Results for point defects in crystals that contain carbon: substitution energy, gap between filled and empty levels and distance to the site's neighbours

Calculations were carried out with the unnamed code at the r2SCAN+D3(BJ)-ATM level for 6 point defects in crystals that contain carbon. The substitution energy, gap between filled and empty levels and distance to the site's neighbours obtained are listed below.

| crystal | crystal structure | defect | substitution energy (eV) | gap between filled and empty levels (eV) | mean distance to neighbours (Å) |
|---|---|---|---|---|---|
| SiC | P6_3mc | Ga-doped, cell of 32 atoms | 2.614 | 0.000 | 1.989 |
| Sc4C3 | I-43d | Sb-doped, cell of 28 atoms | 2.598 | 0.000 | 2.636 |
| CdCN2 | R-3m | B-doped, cell of 64 atoms | 0.380 | 0.000 | 1.334 |
| CN | Pnnm | Ga-doped, cell of 64 atoms | 4.235 | 0.146 | 1.776 |
| LaCO | C2/m | P-doped, cell of 24 atoms | 1.288 | 0.395 | 1.617 |
| CuBC4N4 | P-43m | Ag-doped, cell of 40 atoms | 1.057 | 3.436 | 2.204 |

No clear relation between the gap between filled and empty levels and the substitution energy is apparent in this table. The energies given are for neutral defects, with atoms taken from or given to the pure elements.